For 9 films with (010) faces, the work function and density of states near the Fermi level were computed with PBE. The program used was CP2K 2026.2. The table summarises the results. The geometry of each crystal was fixed in advance by a relaxation with PBEsol.

```
crystal,crystal structure,film,work function (eV),DOS within 0.2 eV of the Fermi level (states/eV per atom)
TaNbC2(010),R-3m,7.9 Å,4.0,0.5
Ni2SiGe(010),Pmc2_1,5.6 Å,4.4,0.6
CoNi2RuSi4(010),–,"12 Å, Ru at the surface",4.4,0.4
TaWMo(010),Fmm2,4.5 Å,4.6,1.1
Nb2WCN2(010),Amm2,8.8 Å,4.2,0.5
TiNbGe2(010),Cmmm,7.0 Å,4.1,0.8
YMgRu(010),Cmcm,9.1 Å,3.4,1.0
TiSi(010),Pnma,10.9 Å,3.9,0.5
Pt2SiGe(010),P2_1/m,3.6 Å,4.8,0.6
```

For the crystals listed, density of states near the Fermi level and work function appear to be unrelated. Among these crystals, the work function is largest for Pt2SiGe(010) and smallest for YMgRu(010), with values of 4.8 eV and 3.4 eV respectively.